This table collects the calculated elastic constant C13, elastic constant C44, Young's modulus and elastic constant C33 of 16 crystals of four elements. MACE serves for all calculations, which use MACE-MPA-0.

| crystal | structure | C13 (GPa) | C44 (GPa) | Young's modulus (GPa) | C33 (GPa) |
|---|---|---|---|---|---|
| TaNbVC3 | P3m1 | 215.7 | 220.79 | 473.58 | 502.19 |
| ScTaCO | P-6m2 | 144.7 | 104.81 | 330.21 | 452.85 |
| NaLiTa2O6 | R32 | 92.3 | 80.20 | 213.84 | 256.07 |
| LiAgB2O4 | I-4 | 137.1 | 70.88 | 197.61 | 243.55 |
| TiRuPb2O6 | P4/mmm | 134.4 | 66.90 | 178.15 | 267.06 |
| Ba2NbSnO6 | I4/m | 34.5 | 67.49 | 166.09 | 184.50 |
| CoNiPt2Si2 | R3m | 154.1 | 65.31 | 145.94 | 178.13 |
| Li2ZrMoO6 | R3 | 55.4 | 55.37 | 143.31 | 201.71 |
| ScCrAu2O4 | P-3m1 | 90.2 | 30.25 | 124.14 | 316.67 |
| GaInBi2O6 | R3 | 95.6 | 38.42 | 113.41 | 147.06 |
| CeCuAgGe2 | I-4m2 | 65.1 | 44.99 | 108.43 | 134.56 |
| CaGa2Si2O8 | P-3c1 | 50.1 | 32.64 | 105.67 | 143.38 |
| SrHfNi2Sb2 | R3m | 40.0 | 38.62 | 94.65 | 75.28 |
| CoPtRu2Si8 | P4mm | 162.0 | 61.00 | 90.87 | 216.23 |
| AlGa5As5P | P3m1 | 38.5 | 28.64 | 89.79 | 153.81 |
| CsBa2AsCl2 | P-6m2 | 9.6 | 10.56 | 28.07 | 29.91 |

With 215.7 GPa, TaNbVC3 reaches the highest elastic constant C13 of the set. CsBa2AsCl2 marks the other end with 9.6 GPa. A higher elastic constant C13 mostly goes with a higher elastic constant C33 in this set. One exception is CoNiPt2Si2: its elastic constant C13 is higher than that of ScCrAu2O4 (154.1 GPa against 90.2 GPa), yet its elastic constant C33 is lower (178.13 GPa against 316.67 GPa). The 3 crystals that contain tantalum have a mean elastic constant C13 of 150.9 GPa, and the remaining ones a mean elastic constant C13 of 82.0 GPa.